Calculations with LDA, carried out in Quantum ESPRESSO, provided the mean nearest-neighbour distance and formation energy of the 8 crystals that contain indium given in the table. The column for the mean atomic mass contains no calculated results, since this quantity is determined by the formula.

| crystal | structure | mean atomic mass (u) | mean nearest-neighbour distance (Å) | formation energy (eV/atom) |
|---|---|---|---|---|
| InGaZnO4 | R3m | 45 | 1.9612 | −1.9615 |
| YMg4In | F-43m | 50 | 3.0701 | −0.0139 |
| Rb2In2Br3F3 | R3m | 70 | 2.4887 | −2.0163 |
| GaIn2As3 | I-4m2 | 87 | 2.5298 | −0.2228 |
| InCuPd | P3m1 | 95 | 2.6151 | −0.2829 |
| InCd2AuSe4 | I-42m | 107 | 2.5694 | −0.3776 |
| InAg2Sb | Pmm2 | 113 | 2.8614 | 0.1081 |
| InTlSe2 | I4/mcm | 119 | 2.7800 | −0.4712 |

With 0.1081 eV/atom, InAg2Sb has the highest formation energy of all crystals in the table, whereas the formation energy of Rb2In2Br3F3 is lowest, at −2.0163 eV/atom. Where the formation energy is higher, the mean nearest-neighbour distance is mostly larger too. One deviation from the trend is found when GaIn2As3 is compared with InTlSe2: with a higher formation energy (−0.2228 eV/atom against −0.4712 eV/atom), GaIn2As3 nevertheless has a mean nearest-neighbour distance that is smaller (2.5298 Å against 2.7800 Å).